**Worked example: Young's modulus, maximum zone-centre phonon frequency without LO shift and elastic constant C44 of crystals of two elements**

For this exercise, 10 crystals of two elements were calculated with PET-MAD-S 1.6 in UPET, and the table gives their Young's modulus, maximum zone-centre phonon frequency without LO shift and elastic constant C44. The mean atomic mass is not a result of the calculations. It follows directly from the chemical formula.

| crystal | structure | Young's modulus (GPa) | max. phonon at Γ, no LO shift (cm⁻¹) | mean atomic mass (u) | C44 (GPa) |
|---|---|---|---|---|---|
| CaB6 | Pm-3m | 223.92 | 1168.02 | 14.99 | 55 |
| Al5Cu | I4/mcm | 101.70 | 382.97 | 33.08 | 37 |
| V2Al5 | P4/mbm | 184.38 | 385.14 | 33.83 | 49 |
| ZnO | wurtzite | 112.88 | 545.19 | 40.69 | 37 |
| YAl3 | Cu3Au type | 138.51 | 289.17 | 42.46 | 65 |
| LiGa2 | P6/mmm | 68.62 | 269.21 | 48.80 | 15 |
| Ge5C3 | P-43m | 228.47 | 610.27 | 49.90 | 117 |
| Ge11Sn | P3m1 | 86.05 | 283.64 | 76.47 | 29 |
| RhRu3 | P-6m2 | 355.25 | 239.73 | 101.53 | 118 |
| AuRu | WC type | 108.82 | 202.06 | 149.02 | 58 |

As a rule, the elastic constant C44 and the Young's modulus rise together here, although the rule need not hold for every pair. Check YAl3 and CaB6 for yourself. YAl3 has the higher elastic constant C44 (65 GPa, against 55 GPa for CaB6), yet its Young's modulus (138.51 GPa) is lower than that of CaB6 (223.92 GPa).